For 15 crystals of space group Cm we have calculated the shear modulus and volume per atom with SevenNet-l3i5, and the runs were done in SevenNet 0.13.0. The results are tabulated below.

```json
[
  {"crystal": "CsRbGa6", "shear modulus (GPa)": 9.51, "volume per atom (Å³)": 26.5},
  {"crystal": "Rb6ScAlO6", "shear modulus (GPa)": 10.11, "volume per atom (Å³)": 21.6},
  {"crystal": "Bi3Sb5", "shear modulus (GPa)": 12.85, "volume per atom (Å³)": 34.1},
  {"crystal": "Zn2Cd2SeS3", "shear modulus (GPa)": 17.73, "volume per atom (Å³)": 24.1},
  {"crystal": "RuTeS", "shear modulus (GPa)": 23.73, "volume per atom (Å³)": 20.7},
  {"crystal": "Mg3Pb3Se2S4", "shear modulus (GPa)": 24.31, "volume per atom (Å³)": 23.7},
  {"crystal": "AlGaIn3As5", "shear modulus (GPa)": 25.24, "volume per atom (Å³)": 27.2},
  {"crystal": "MgZn3Cd2O6", "shear modulus (GPa)": 29.66, "volume per atom (Å³)": 13.8},
  {"crystal": "MgZn6CdO8", "shear modulus (GPa)": 35.56, "volume per atom (Å³)": 12.9},
  {"crystal": "LuZrAu2Pt2", "shear modulus (GPa)": 42.64, "volume per atom (Å³)": 19.1},
  {"crystal": "Mg2Ti3SnO10", "shear modulus (GPa)": 62.50, "volume per atom (Å³)": 12.2},
  {"crystal": "ScAlGaInO6", "shear modulus (GPa)": 62.97, "volume per atom (Å³)": 12.2},
  {"crystal": "CoCu", "shear modulus (GPa)": 64.32, "volume per atom (Å³)": 11.5},
  {"crystal": "Al2Ga2GeO8", "shear modulus (GPa)": 80.13, "volume per atom (Å³)": 10.8},
  {"crystal": "TiTa2NbC4", "shear modulus (GPa)": 173.60, "volume per atom (Å³)": 11.0}
]
```

- On the whole, crystals with a larger volume per atom have a lower shear modulus. The tendency is not without exceptions.
- It does not hold for AlGaIn3As5 against Rb6ScAlO6: volume per atom 27.2 Å³ against 21.6 Å³, but shear modulus 25.24 GPa against 10.11 GPa, so the shear modulus of AlGaIn3As5 is higher.
- Of the crystals listed, Bi3Sb5 has the largest volume per atom, at 34.1 Å³, whilst Al2Ga2GeO8 has the smallest, at 10.8 Å³.
- Of the crystals listed, 6 contain oxygen. Their mean volume per atom is 13.9 Å³, whilst the others come to 22.0 Å³.